For 14 crystals that contain cobalt, net spin moments per atom were calculated with r2SCAN in the unnamed plane-wave code and are tabulated below. All crystal structures had been relaxed with PBE before these calculations. The mean atomic mass is not a calculated result but follows from the formula.

| crystal | structure | net moment per atom (μB) | mean atomic mass (u) |
|---|---|---|---|
| Co11Ru | Pmm2 | 1.662 | 62 |
| Mn2CoO3 | P-3m1 | 0.000 | 36 |
| FeCo | CsCl type | 2.424 | 57 |
| FeCo3 | P4/mmm | 1.232 | 58 |
| CdCo3O4 | P3m1 | 1.126 | 44 |
| Al7Co4Ag3 | P3m1 | 0.319 | 53 |
| Li4MnCo3O8 | R-3m | 0.870 | 24 |
| MgCoAu | Amm2 | 0.614 | 93 |
| FeCo6Ni5 | P3m1 | 1.447 | 59 |
| Fe7Co4Ni3 | P4/mmm | 2.178 | 57 |
| Co3Mo | P6_3/mmc | 0.467 | 68 |
| Li4Co3RuO8 | R-3m | 0.062 | 27 |
| InCo4Ni2Sb | R-3m | 0.883 | 74 |
| Co7Sn4 | P-6m2 | 0.797 | 81 |

The net spin moment per atom spans from 0.000 μB for Mn2CoO3 to 2.424 μB for FeCo. The mean atomic mass and the net spin moment per atom show no clear relation in this table. Averaged over the 4 crystals that contain iron, the net spin moment per atom is 1.820 μB. For the rest it is 0.680 μB.